### Defect formation energy and maximum shift of a host atom of point defects in crystals that contain oxygen

Below are the defect formation energy and maximum shift of a host atom of 11 point defects in crystals that contain oxygen. None of these numbers are measured. They come from SevenNet-l3i5 calculations done in SevenNet 0.13.0.

```
crystal	crystal structure	defect	defect formation energy (eV)	max. shift of a host atom (Å)
AlGaIn2O6	P-6m2	Ga-on-In antisite, cell of 30 atoms	-0.335	0.1
ZrSO	P4/nmm	O interstitial, cell of 25 atoms	-0.317	0.5
Ba2CuHgO4	P4/mmm	O interstitial, cell of 33 atoms	0.412	0.2
ZrHf3O8	I-42m	Zr-on-Hf antisite (site 1 of 2), cell of 24 atoms	0.611	0.0
ZrO2	P2_1/c	H interstitial, cell of 25 atoms	1.469	0.3
LiAlAs2O7	C2	O vacancy (next to 1 Al, 1 As and 1 Li), cell of 32 atoms	2.086	0.7
InAgO2	R-3m	O vacancy, cell of 27 atoms	3.180	0.7
Li2TaNbO6	R3	Li vacancy (site 2 of 2), cell of 39 atoms	4.655	0.1
SiO2	P2_1	O vacancy (site 4 of 4), cell of 35 atoms	5.201	0.7
Sr3Ti2O7	I4/mmm	O vacancy (site 3 of 3), cell of 23 atoms	5.858	0.2
Mg4HfTiO8	C2/m	O vacancy (next to 1 Hf and 3 Mg), cell of 27 atoms	7.082	0.1
```

At the top end of the defect formation energy column sits the O vacancy in Mg4HfTiO8 with 7.082 eV. At the bottom end sits the Ga-on-In antisite in AlGaIn2O6 with −0.335 eV. Comparing the maximum shift of a host atom with the defect formation energy across the table, no obvious trend shows up. The defects are neutral, and their energies are for atoms exchanged with the pure elements.